**Fermi velocity and density of states near the Fermi level of crystals of two elements**

Below are Fermi velocity and density of states near the Fermi level of 13 crystals of two elements. We calculated them with FLEUR at the LDA level. All calculations start from structures relaxed with r2SCAN. Note on the mass column: these values come from the formulas, not from the calculations.

<table>
<tr><th>crystal</th><th>structure</th><th>mean Fermi velocity (×10⁵ m/s)</th><th>mean atomic mass (u)</th><th>DOS within 0.2 eV of the Fermi level (states/eV per atom)</th></tr>
<tr><td>Na3N</td><td>ReO3 type</td><td>1.282</td><td>20.7</td><td>0.68</td></tr>
<tr><td>TiMo</td><td>R-3m</td><td>4.109</td><td>71.9</td><td>1.28</td></tr>
<tr><td>Cu2Ru</td><td>CdI2 type</td><td>4.311</td><td>76.1</td><td>0.83</td></tr>
<tr><td>ZrAg</td><td>P4/nmm</td><td>4.858</td><td>99.5</td><td>0.58</td></tr>
<tr><td>LaHg2</td><td>P6/mmm</td><td>4.947</td><td>180.0</td><td>0.80</td></tr>
<tr><td>NbRe3</td><td>Cmmm</td><td>5.099</td><td>162.9</td><td>1.00</td></tr>
<tr><td>IrRu3</td><td>Pmm2</td><td>5.823</td><td>123.9</td><td>0.81</td></tr>
<tr><td>ZnTe</td><td>rock salt</td><td>6.529</td><td>96.5</td><td>0.54</td></tr>
<tr><td>LuH2</td><td>fluorite</td><td>7.016</td><td>59.0</td><td>0.20</td></tr>
<tr><td>HfP2</td><td>P6/mmm</td><td>7.228</td><td>80.1</td><td>0.62</td></tr>
<tr><td>GaP</td><td>rock salt</td><td>8.390</td><td>50.3</td><td>0.54</td></tr>
<tr><td>GaSb</td><td>I-4m2</td><td>11.797</td><td>95.7</td><td>0.40</td></tr>
<tr><td>MgGa3</td><td>Cu3Au type</td><td>12.851</td><td>58.4</td><td>0.35</td></tr>
</table>

The highest density of states near the Fermi level in the table belongs to TiMo, at 1.28 states/eV per atom. The lowest belongs to LuH2, at 0.20 states/eV per atom. In this table, the density of states near the Fermi level tends to drop as the Fermi velocity rises. Compare NbRe3 (Fermi velocity 5.099 ×10⁵ m/s, density of states near the Fermi level 1.00 states/eV per atom) with Na3N (Fermi velocity 1.282 ×10⁵ m/s, density of states near the Fermi level 0.68 states/eV per atom). Here the crystal with the higher Fermi velocity has the higher density of states near the Fermi level. 3 crystals in the table contain gallium. Their mean density of states near the Fermi level is 0.43 states/eV per atom, compared with 0.73 states/eV per atom for the remaining ones.